### Mean nearest-neighbour distance and density of crystals of space group Ibam

Using MACE, I obtained the mean nearest-neighbour distance and density of 9 crystals of space group Ibam at the MACE-MPA-0 level. These calculated values are listed in the table.

```
crystal   mean nearest-neighbour distance (Å)  density (g/cm³)
Na2ZnS2                                 2.542              2.7
Zr                                      3.025              6.5
Sr2SI2                                  3.035              3.8
Na3AlP2                                 2.634              1.9
Cs2MnSe2                                3.027              4.2
Sr2SBr2                                 2.949              3.3
Sr2SCl2                                 2.893              2.7
Cs2MnTe2                                3.205              4.3
Rb2MnS2                                 2.808              3.2
```

The density and the mean nearest-neighbour distance broadly go together in this table. A higher density usually comes with a larger mean nearest-neighbour distance. I find a departure from this tendency in Zr and Sr2SI2. The density is 6.5 g/cm³ for Zr and 3.8 g/cm³ for Sr2SI2, so it is higher for Zr, yet the mean nearest-neighbour distance of Zr, 3.025 Å, is smaller than the 3.035 Å of Sr2SI2. In this set, the mean nearest-neighbour distance is largest for Cs2MnTe2 and smallest for Na2ZnS2, at 3.205 Å and 2.542 Å respectively.